Using VASP 6.6.1 with PBEsol, the mean nearest-neighbour distance, density, density of states near the Fermi level and formation energy were calculated for 8 crystals that contain indium, and the table below presents them side by side.

```
crystal           structure  mean nearest-neighbour distance (Å)  density (g/cm³)  DOS within 0.2 eV of the Fermi level (states/eV per atom)  formation energy (eV/atom)
SrIn2              P6_3/mmc                                 3.09            6.121                                                      0.149                     -0.5109
InSbTe2S                R3m                                 2.85            6.418                                                      0.540                     -0.0592
In2Au3Sb               C2/m                                 2.84           12.404                                                      0.357                     -0.0423
In2CuSn              P2_1/m                                 2.76            7.857                                                      0.400                     -0.0005
In3NiCu                P3m1                                 2.62            8.626                                                      0.224                     -0.1052
InCd2PO2             I4/mmm                                 2.31            6.466                                                      0.113                     -0.5147
BaInH3     cubic perovskite                                 2.29            5.568                                                      0.393                     -0.1103
TiInBi2O6              Amm2                                 1.99            7.862                                                      0.333                     -1.7350
```

The table suggests that the density of states near the Fermi level follows the formation energy in the same direction, so that a higher formation energy generally goes along with a higher density of states near the Fermi level. Compare SrIn2 with TiInBi2O6: SrIn2 has the higher formation energy, -0.5109 eV/atom against -1.7350 eV/atom, while its density of states near the Fermi level of 0.149 states/eV per atom is lower than the 0.333 states/eV per atom of TiInBi2O6. The formation energy ranges from -1.7350 eV/atom for TiInBi2O6 up to -0.0005 eV/atom for In2CuSn, so these two crystals mark the lowest and the highest formation energy in the table.